The table lists the formation energy, density, Poisson's ratio and bulk modulus of 12 crystals that contain tungsten, calculated with SevenNet-l3i5 in SevenNet.

```
crystal,formation energy (eV/atom),density (g/cm³),Poisson's ratio,bulk modulus (GPa)
Nb2W3 (R-3m),-0.0922,14.56,0.394,247
NbVW2 (P2/m),-0.0392,13.33,0.407,248
NbVW2 (Cm),-0.0515,13.32,0.399,248
ZrW3C4 (R-3m),-0.1140,12.96,0.406,305
Pd3Rh5W (Imm2),-0.0731,12.67,0.365,239
ZrHfWN3 (P3m1),-1.1388,11.95,0.391,301
W3Si4Ge2 (Fmm2),-0.2156,10.47,0.310,221
W4Si7Ge (Imm2),-0.2988,9.98,0.305,218
W2MoSi6 (C222),-0.3598,8.57,0.337,209
WMoSi4 (Cmmm),-0.4418,7.97,0.299,214
AlW3MoS8 (R3m),-0.7469,6.58,0.357,90
AlWMo3S8 (R3m),-0.8211,5.31,0.391,84
```

The highest bulk modulus in the table belongs to ZrW3C4, at 305 GPa, and the lowest to AlWMo3S8, at 84 GPa. Where the density is higher, the bulk modulus is usually higher too. Nb2W3 and ZrW3C4 run against this tendency: Nb2W3 has the higher density (14.56 g/cm³ against 12.96 g/cm³), yet its bulk modulus is lower, 247 GPa against 305 GPa. A mean bulk modulus of 149 GPa holds for the 4 crystals that contain molybdenum. The remaining ones average 253 GPa.